Worked example: c/a ratio and volume per atom for crystals of space group R-3m

We consider 6 crystals of space group R-3m. For each of them, c/a ratio and volume per atom were calculated with PBE, using the unnamed plane-wave code.

```
crystal   c/a  volume per atom (Å³)
CoPdO2   6.23                  10.6
CuCrO2   5.68                  11.2
Co7W6    5.38                  12.8
TlBiS2   5.37                  27.9
YOF      5.00                  13.4
LuCuSe2  4.61                  21.2
```

Of all the crystals, CoPdO2 has the largest c/a ratio, with 6.23. At the other end stands LuCuSe2, with 4.61. Next we compare the volume per atom with the c/a ratio. Crystals with a larger volume per atom mostly have a smaller c/a ratio.

An example against the trend is TlBiS2 compared with YOF. With 27.9 Å³ against 13.4 Å³, TlBiS2 has the larger volume per atom. Its c/a ratio, however, is larger: 5.37 against 5.00. Of the crystals in the table, 3 contain oxygen. Their average c/a ratio is 5.64. For the remaining crystals the average is 5.12.